The table lists the effective hole mass, minimum direct gap, effective electron mass and mean nearest-neighbour distance of 17 crystals of three elements, calculated with vdW-DF-C09 in SIESTA.

| crystal | hole mass (mₑ) | minimum direct gap (eV) | electron mass (mₑ) | mean nearest-neighbour distance (Å) |
|---|---|---|---|---|
| Cs2HgS (Heusler) | 1.0 | 1.99 | 0.29 | 3.54 |
| Cd4HgTe5 (Cm) | 0.1 | 0.47 | 0.04 | 2.80 |
| NaGaSe2 (R-3m) | 0.5 | 0.93 | 0.31 | 2.73 |
| In4Se3S (P3m1) | 0.1 | 0.31 | 0.07 | 2.64 |
| Cd4HgSe5 (Cm) | 0.1 | 0.30 | 0.03 | 2.63 |
| Al2TeSe (P6_3mc) | 0.3 | 1.30 | 0.42 | 2.57 |
| W2Se3S (P3m1) | 0.8 | 1.35 | 0.49 | 2.51 |
| Zn2TeSe (P3m1) | 0.2 | 0.71 | 0.10 | 2.49 |
| Zn2AsI (R3m) | 0.1 | 0.50 | 0.10 | 2.47 |
| AlGa4P5 (R3m) | 0.2 | 1.69 | 0.34 | 2.38 |
| AlPSe4 (I-4) | 0.7 | 1.48 | 0.52 | 2.30 |
| GaBP2 (R3m) | 0.3 | 1.20 | 0.31 | 2.09 |
| LuGaO3 (cubic perovskite) | 0.8 | 3.74 | 0.47 | 2.05 |
| YGa5N6 (Cm) | 1.4 | 1.71 | 0.17 | 1.98 |
| Mg2GeO4 (spinel) | 0.9 | 2.89 | 0.30 | 1.89 |
| ZrSi3O8 (C2/m) | 1.6 | 2.93 | 1.19 | 1.82 |
| Si2CO6 (C2) | 3.1 | 6.30 | 0.58 | 1.50 |

The minimum direct gap and the effective hole mass tend to rise together: where the minimum direct gap is larger, the effective hole mass is usually larger. AlGa4P5 goes against this tendency. Its minimum direct gap is larger than that of NaGaSe2 (1.69 eV against 0.93 eV), yet its effective hole mass is smaller (0.2 mₑ against 0.5 mₑ). Among the 4 crystals that contain oxygen, the minimum direct gap averages 3.96 eV. The other crystals average 1.07 eV. At the two ends of the minimum direct gap range are Si2CO6, with 6.30 eV, and Cd4HgSe5, with 0.30 eV.